The table below lists the electron affinity, ionisation energy and minimum direct gap of 8 films that contain aluminium, which we calculate with rSCAN in GPAW. We relax the crystal structures with r2SCAN before these calculations.

```
crystal        crystal structure                    film  electron affinity (eV)  ionisation energy (eV)  minimum direct gap (eV)
GaAlP2(11-20)               P3m1                   5.8 Å                    4.57                   6.043                    1.674
GaAlN2(001)                    –  8 Å, Ga at the surface                    3.15                   4.428                    3.208
AlAs(11-20)             wurtzite                   6.0 Å                    4.43                   5.780                    1.674
InAlN2(001)                    –  8 Å, In at the surface                    1.59                   1.889                    1.816
Al3As2P(110)                   –  12 Å, P at the surface                    4.33                   5.685                    1.911
ScAlN2(001)                    –  8 Å, Sc at the surface                    1.75                   2.528                    0.774
AlN(001)               rock salt                   4.0 Å                    1.67                   5.153                    3.518
Al2PN(11-20)                P3m1                   8.6 Å                    3.76                   5.282                    1.526
```

Most crystals that have a larger electron affinity also show a higher ionisation energy. One departure is seen for GaAlN2(001), whose electron affinity of 3.15 eV is larger than the 1.67 eV of AlN(001), while its ionisation energy of 4.428 eV is lower than the 5.153 eV of AlN(001).